What follows is a table of 11 films with (110) faces that contain phosphorus. The mean nearest-neighbour distance, electron affinity, ionisation energy and surface energy given for each were calculated in VASP with PBEsol.

```
crystal        crystal structure    film  mean nearest-neighbour distance (Å)  electron affinity (eV)  ionisation energy (eV)  surface energy (J/m²)
BP(110)              zinc blende   6.4 Å                               1.9082                   5.220                     5.7                   2.17
Sr2InPO6(110)              Fm-3m   8.2 Å                               1.9284                   4.992                     5.1                   1.66
GaInP2(110)                I-42d   6.0 Å                               2.3790                   4.792                     5.3                   0.81
BPC2(110)                 P222_1  14.3 Å                               1.6558                   4.679                     5.1                   2.09
AlP(110)             zinc blende  15.5 Å                               2.3499                   4.601                     5.7                   0.99
ZnSnP2(110)                I-42d   8.0 Å                               2.3760                   4.534                     5.2                   0.79
InP(110)             zinc blende  10.4 Å                               2.5276                   4.190                     5.2                   0.69
In2AsP(110)                I-42d   8.4 Å                               2.5511                   4.026                     5.1                   0.60
Ga2InP3(110)              Cmc2_1  11.6 Å                               2.3646                   3.889                     5.4                   0.68
LuNiP(110)          half-Heusler   8.2 Å                               2.3789                   3.203                     3.2                   1.66
LuPO4(110)              I4_1/amd   4.8 Å                               1.6620                   3.192                     7.5                   0.99
```

A higher surface energy mostly goes together with a smaller mean nearest-neighbour distance in this table, although some crystals depart from this. Exceptions exist, and GaInP2(110) and Ga2InP3(110) provide one. Although GaInP2(110) has the higher surface energy of the two, 0.81 J/m² against 0.68 J/m², its mean nearest-neighbour distance of 2.3790 Å is larger than that of Ga2InP3(110), 2.3646 Å. The comparison of Sr2InPO6(110) with LuPO4(110) likewise runs against the trend. The surface energy of Sr2InPO6(110) is higher (1.66 J/m² versus 0.99 J/m²), but its mean nearest-neighbour distance of 1.9284 Å is larger than the 1.6620 Å of LuPO4(110).